### Densities of states near the Fermi level in a set of crystals that contain nickel

The table below gives the densities of states near the Fermi level of 16 crystals that contain nickel, calculated with LDA in CP2K. The crystal structures were relaxed beforehand with PBEsol, a different method from the one used for the values here. Mean atomic masses are included for reference. They are fixed by the composition and do not come from the calculations.

```
crystal    structure  mean atomic mass (u)  DOS within 0.2 eV of the Fermi level (states/eV per atom)
CrNiO3           R3c                  31.7                                                       1.16
Zr2Ni         I4/mcm                  80.4                                                       1.03
Ni4N           P-43m                  49.8                                                       0.90
FeNiHgPb        P4mm                 130.6                                                       0.90
FeNi3B2         Fmm2                  42.3                                                       0.78
TiCoNiSi2      I-4m2                  44.3                                                       0.76
YNi2Si2       I4/mmm                  52.5                                                       0.61
NiCu2Ag       P4/mmm                  73.4                                                       0.54
NiCu2Ag       P2_1/m                  73.4                                                       0.52
CoNiB2        Pmn2_1                  34.8                                                       0.46
FeNiB2          Amm2                  34.0                                                       0.44
Al2Ni           Cmcm                  37.6                                                       0.43
Ni3Sn4          C2/m                  93.0                                                       0.41
NiAs2           Pnnm                  69.5                                                       0.41
Al3NiCu3          Cm                  47.2                                                       0.24
La2NiGeO6     P4/mmm                  50.5                                                       0.13
```

The mean atomic mass and the density of states near the Fermi level do not appear to be related in any consistent way here. A near match in mean atomic mass, 49.8 u for Ni4N and 50.5 u for La2NiGeO6, does not carry over to the density of states near the Fermi level, which is 0.90 states/eV per atom and 0.13 states/eV per atom respectively. In terms of density of states near the Fermi level, CrNiO3 (1.16 states/eV per atom) and La2NiGeO6 (0.13 states/eV per atom) mark the two ends of the range.

Calculations of this sort leave open whether each of these crystals can be made. Some have so far existed only on paper.